Crystals of space group P6_3/mmc: maximum zone-centre phonon frequency without LO shift, mean nearest-neighbour distance and band gap

Here you find calculated maximum zone-centre phonon frequency without LO shift, mean nearest-neighbour distance and band gap for 9 crystals of space group P6_3/mmc. The method is revPBE, and the program is SIESTA 5.4.2. Note the difference: the mean atomic mass is not computed. It is fixed by the formula.

```
crystal  max. phonon at Γ, no LO shift (cm⁻¹)  mean atomic mass (u)  mean nearest-neighbour distance (Å)  band gap (eV)
Hf2SN2                                  614.0                  83.4                                2.272          0.890
NaNbS2                                  399.2                  45.0                                2.610          0.647
ScN                                     493.4                  29.5                                2.165          0.494
K3Sb                                    131.5                  59.8                                3.605          0.489
InAu2                                   141.5                 169.6                                2.869          0.000
NiIrSi                                  384.2                  93.0                                2.425          0.000
NiPtSi                                  348.6                  94.0                                2.457          0.000
Al                                      320.5                  27.0                                2.842          0.000
NiPdSi                                  353.0                  64.4                                2.454          0.000
```

Compare the mean nearest-neighbour distance and maximum zone-centre phonon frequency without LO shift columns. Mostly, where the mean nearest-neighbour distance is larger, the maximum zone-centre phonon frequency without LO shift is lower. The trend is not strict. For NaNbS2 the mean nearest-neighbour distance is 2.610 Å, for NiPdSi it is 2.454 Å. So NaNbS2 has the larger mean nearest-neighbour distance. But the maximum zone-centre phonon frequency without LO shift of NaNbS2 (399.2 cm⁻¹) is higher than that of NiPdSi (353.0 cm⁻¹). K3Sb has the lowest maximum zone-centre phonon frequency without LO shift of all entries. Hf2SN2 has the highest maximum zone-centre phonon frequency without LO shift.